# Calculated band gaps of crystals that contain lithium

The values in the table below are the band gaps of 12 crystals that contain lithium, calculated with RPBE using Quantum ESPRESSO. For the structures, I took the ones previously relaxed with PBEsol. Unlike the other columns, the mean atomic mass was not calculated but simply taken from the formula.

| crystal | structure | mean atomic mass (u) | band gap (eV) |
|---|---|---|---|
| Na2LiScF6 | Fm-3m | 21 | 6.566 |
| LiCuAgS2 | I-4m2 | 48 | 0.000 |
| LiYS2 | R-3m | 40 | 1.941 |
| LiAl5O8 | Pmna | 19 | 5.207 |
| Na2LiInF6 | Fm-3m | 28 | 5.309 |
| Li2H2SO5 | P2_1 | 13 | 6.236 |
| LiZnAgS2 | I-4m2 | 49 | 0.753 |
| Li2TaNbO6 | R-3 | 38 | 2.951 |
| NaLiTa2O6 | R3 | 49 | 3.470 |
| Li2H2SeO5 | P2_1 | 17 | 4.408 |
| Li2AuGe | F-43m | 71 | 0.000 |
| Li2NbBiO6 | R3 | 41 | 1.548 |

Averaged over the 3 crystals that contain sodium, the band gap is 5.115 eV, compared with 2.560 eV for the rest. The mean atomic mass and the band gap broadly run against each other here, so that a higher mean atomic mass usually comes with a smaller band gap. NaLiTa2O6 and Li2NbBiO6 go against the trend. With a mean atomic mass of 49 u, NaLiTa2O6 lies above Li2NbBiO6 at 41 u, while its band gap is larger, at 3.470 eV against 1.548 eV. Calculations of this kind don't show whether all of these crystals can actually be made, and some of them exist only on paper.